Table: Debye temperature and shear modulus of crystals that contain carbon

The following table covers 12 crystals that contain carbon. It shows their calculated Debye temperature and shear modulus, obtained with PET-OMat-S in UPET 0.3.1. The mean atomic mass follows from the formula alone. No calculation of the crystal is needed for it.

```json
[
  {"crystal": "FeBC (P6_3mc)", "mean atomic mass (u)": 26.22, "elastic Debye temperature (K)": 747, "shear modulus (GPa)": 113},
  {"crystal": "Ti3CN2 (C2/m)", "mean atomic mass (u)": 30.60, "elastic Debye temperature (K)": 902, "shear modulus (GPa)": 178},
  {"crystal": "Ti2VCN2 (Immm)", "mean atomic mass (u)": 31.12, "elastic Debye temperature (K)": 870, "shear modulus (GPa)": 169},
  {"crystal": "Si6PbC7 (I-4m2)", "mean atomic mass (u)": 32.84, "elastic Debye temperature (K)": 818, "shear modulus (GPa)": 150},
  {"crystal": "Si2SnC3 (P3m1)", "mean atomic mass (u)": 35.15, "elastic Debye temperature (K)": 746, "shear modulus (GPa)": 130},
  {"crystal": "CaAs2C (R-3m)", "mean atomic mass (u)": 50.48, "elastic Debye temperature (K)": 142, "shear modulus (GPa)": 5},
  {"crystal": "Zr7HfC6N2 (C2/m)", "mean atomic mass (u)": 57.32, "elastic Debye temperature (K)": 656, "shear modulus (GPa)": 162},
  {"crystal": "HfAlC2 (P-6m2)", "mean atomic mass (u)": 57.37, "elastic Debye temperature (K)": 429, "shear modulus (GPa)": 66},
  {"crystal": "Sc2Fe3Ru3C2 (P-4m2)", "mean atomic mass (u)": 58.47, "elastic Debye temperature (K)": 509, "shear modulus (GPa)": 99},
  {"crystal": "Ta2Nb3C5 (P-6m2)", "mean atomic mass (u)": 70.07, "elastic Debye temperature (K)": 463, "shear modulus (GPa)": 98},
  {"crystal": "TaNbCN (Pma2)", "mean atomic mass (u)": 74.97, "elastic Debye temperature (K)": 541, "shear modulus (GPa)": 148},
  {"crystal": "Ta5AlC6 (P-3m1)", "mean atomic mass (u)": 83.65, "elastic Debye temperature (K)": 538, "shear modulus (GPa)": 165}
]
```

For most crystals here, the Debye temperature and the shear modulus change in the same direction. A higher Debye temperature usually comes with a higher shear modulus. FeBC and Ta5AlC6 go against this tendency. FeBC has the higher Debye temperature of the two (747 K and 538 K), but its shear modulus of 113 GPa is lower than that of Ta5AlC6, which is 165 GPa.

The shear modulus is highest for Ti3CN2 (178 GPa) and lowest for CaAs2C (5 GPa). It helps to look at a subset. Among the crystals, 4 contain nitrogen. Their mean shear modulus is 164 GPa, against 103 GPa for the remaining ones.